### Band gap, electron affinity and ionisation energy for films that contain arsenic

8 films that contain arsenic, band gap, electron affinity and ionisation energy. All values calculated with PBE+D3(BJ) in PySCF 2.15.1. The crystal structures were relaxed beforehand with PBEsol.

\begin{tabular}{lrrrrr}
\hline
crystal & crystal structure & film & band gap (eV) & electron affinity (eV) & ionisation energy (eV) \\
\hline
In2SbAs(110) & – & 9 Å, Sb at the surface & 0.653 & 3.7 & 4.39 \\
In2AsN(110) & – & 9 Å, N at the surface & 0.164 & 4.7 & 4.83 \\
In3SbAsP(11-20) & P3m1 & 6.5 Å & 0.409 & 4.4 & 4.83 \\
InAs(110) & – & 9 Å, As at the surface & 0.887 & 4.0 & 4.89 \\
AsP(11-20) & R3m & 5.4 Å & 0.337 & 4.6 & 4.91 \\
Al2B3As5(11-20) & R3m & 7.2 Å & 0.643 & 4.3 & 4.96 \\
In2AsP(110) & – & 9 Å, P at the surface & 0.940 & 4.3 & 5.20 \\
Al2AsP(010) & Pmc2\_1 & 20.4 Å & 1.420 & 3.8 & 5.27 \\
\hline
\end{tabular}

The band gap of Al2AsP(010), 1.420 eV, is the largest in the table. That of In2AsN(110), 0.164 eV, is the smallest. Crystals with a larger band gap mostly have a smaller electron affinity. One exception: In2AsP(110), with band gap 0.940 eV, has an electron affinity of 4.3 eV, while In2SbAs(110), with band gap 0.653 eV, has 3.7 eV. So In2AsP(110) has the larger band gap but its electron affinity is larger.